## Gap between filled and empty levels and maximum atomic spin moment in a set of point defects in crystals that contain oxygen

This table holds calculated gap between filled and empty levels and maximum atomic spin moment for 9 point defects in crystals that contain oxygen. The method was HSE06, run in VASP 6.6.1. The calculations used structures already relaxed with a different method, r2SCAN.

\begin{tabular}{lrrrr}
\hline
crystal & crystal structure & defect & gap between filled and empty levels (eV) & max. spin moment of an atom (μB) \\
\hline
ZrO2 & P4\_2/nmc & Na-doped, cell of 24 atoms & 0.00 & 0.34 \\
CdHClO & P6\_3mc & N-doped, cell of 32 atoms & 0.00 & 0.54 \\
BeO & wurtzite & 2.78\% P & 0.00 & 0.35 \\
Ge2N2O & Cmc2\_1 & In-doped, cell of 40 atoms & 0.52 & 0.52 \\
MgMnTeO6 & P312 & Te interstitial, cell of 28 atoms & 0.55 & 2.78 \\
Ca2PbO4 & Pbam & Ca vacancy, cell of 27 atoms & 0.63 & 0.67 \\
Zr3SiO8 & Cmmm & Nb-doped, cell of 24 atoms & 2.05 & 0.75 \\
HfVO4 & Pmn2\_1 & Hf-on-V antisite, cell of 24 atoms & 2.71 & 1.01 \\
MgRh2O4 & spinel & Cr-doped, cell of 28 atoms & 3.08 & 2.91 \\
\hline
\end{tabular}

Here maximum atomic spin moment and gap between filled and empty levels mostly rise together. A larger maximum atomic spin moment usually comes with a larger gap between filled and empty levels. The Te interstitial in MgMnTeO6 is an exception. Its maximum atomic spin moment is larger than that of Nb-doped Zr3SiO8 (2.78 μB against 0.75 μB). Yet its gap between filled and empty levels is smaller: 0.55 eV against 2.05 eV.